# Defect formation energy and outward shift of the neighbours of oxygen vacancies

The values of defect formation energy and outward shift of the neighbours shown here for 19 oxygen vacancies were obtained from calculations with SevenNet-0, run in SevenNet 0.13.0.

| crystal | crystal structure | defect | defect formation energy (eV) | mean outward shift of neighbours (Å) |
|---|---|---|---|---|
| LaYAl2O6 | R32 | O vacancy (5-fold site), cell of 39 atoms | 7.518 | 0.01 |
| ZrHfO4 | Pc | O vacancy (site 4 of 4), cell of 23 atoms | 6.592 | 0.03 |
| HfTi3O8 | Pm | O vacancy (site 6 of 8), cell of 23 atoms | 6.298 | 0.11 |
| TiO2 | Pnma | O vacancy (2-fold site), cell of 23 atoms | 5.655 | 0.29 |
| Sr2TiNbO6 | P4/mmm | O vacancy (next to 2 Nb), cell of 29 atoms | 5.489 | -0.19 |
| MgZnO2 | Pmc2_1 | O vacancy (site 1 of 2), cell of 31 atoms | 5.457 | -0.13 |
| Al4GeO8 | C2/m | O vacancy (next to 2 Al and 1 Ge), cell of 25 atoms | 5.447 | 0.01 |
| ZnGa2O4 | spinel | O vacancy, cell of 27 atoms | 5.446 | -0.12 |
| Ti6NO2 | P-31m | O vacancy, cell of 26 atoms | 5.389 | 0.06 |
| CaZrNb2O8 | C2 | O vacancy (site 3 of 4), cell of 23 atoms | 5.244 | 0.26 |
| LaYO3 | P3m1 | O vacancy (site 3 of 9), cell of 44 atoms | 5.157 | -0.16 |
| MgZnSnO4 | Imma | O vacancy (next to 1 Mg, 2 Sn and 1 Zn), cell of 27 atoms | 5.074 | 0.07 |
| Ti3NbO8 | P2/m | O vacancy (site 1 of 4), cell of 23 atoms | 4.891 | 0.23 |
| Mg5ZnO6 | P-6m2 | O vacancy (site 4 of 4), cell of 35 atoms | 4.857 | -0.07 |
| MgZn5O6 | R3 | O vacancy (site 3 of 4), cell of 23 atoms | 4.562 | -0.21 |
| SiGeSn2O8 | C2/m | O vacancy (next to 1 Ge and 2 Sn), cell of 35 atoms | 3.932 | -0.05 |
| CsNaH2O2 | Pm | O vacancy (6-fold site), cell of 47 atoms | 3.644 | -1.19 |
| Mg3HgO4 | Cmmm | O vacancy (next to 2 Hg and 4 Mg), cell of 31 atoms | 2.521 | -0.04 |
| IrBiO4 | C2/c | O vacancy (2-fold site), cell of 35 atoms | 1.778 | 0.15 |

The defect formation energy and the outward shift of the neighbours vary largely independently of one another across the table. The energies listed are those of neutral defects, where atoms are exchanged with the pure elements.